# Crystals of space group I4/mmm: density, formation energy and volume per atom

We calculated the density, formation energy and volume per atom of 9 crystals of space group I4/mmm. The method was PBEsol, and the program was VASP. Unlike the other columns, the mean atomic mass is not computed. It is fixed by the composition.

| crystal | density (g/cm³) | mean atomic mass (u) | formation energy (eV/atom) | volume per atom (Å³) |
|---|---|---|---|---|
| VBe12 | 2.48 | 12 | -0.10 | 8.207 |
| Na5Li3F8 | 2.73 | 18 | -2.75 | 10.951 |
| ZrH2 | 5.78 | 31 | -0.67 | 8.923 |
| Ti3Nb2N5 | 6.75 | 40 | -1.66 | 9.828 |
| HfTi6N7 | 6.92 | 40 | -1.94 | 9.662 |
| Ag2Sb2TeSe3 | 7.21 | 103 | -0.11 | 23.729 |
| BaHg2As2 | 8.93 | 138 | -0.43 | 25.592 |
| La4Pt3O10 | 9.33 | 77 | -1.99 | 13.622 |
| TiTa2V2C5 | 9.51 | 57 | -0.62 | 9.987 |

There is a tendency for density and mean atomic mass to move in the same direction. Crystals with a higher density mostly show a higher mean atomic mass. Compare TiTa2V2C5 with Ag2Sb2TeSe3. The density is 9.51 g/cm³ for TiTa2V2C5 and 7.21 g/cm³ for Ag2Sb2TeSe3. The mean atomic mass, however, is 57 u for TiTa2V2C5 and 103 u for Ag2Sb2TeSe3, so that of TiTa2V2C5 is lower. Ag2Sb2TeSe3 is less dense than TiTa2V2C5, although its atoms are heavier. The reason is the space each atom occupies. The volume per atom is 23.729 Å³ for Ag2Sb2TeSe3 and 9.987 Å³ for TiTa2V2C5. Since density is mean atomic mass over volume per atom, the larger volume of Ag2Sb2TeSe3 outweighs its heavier atoms.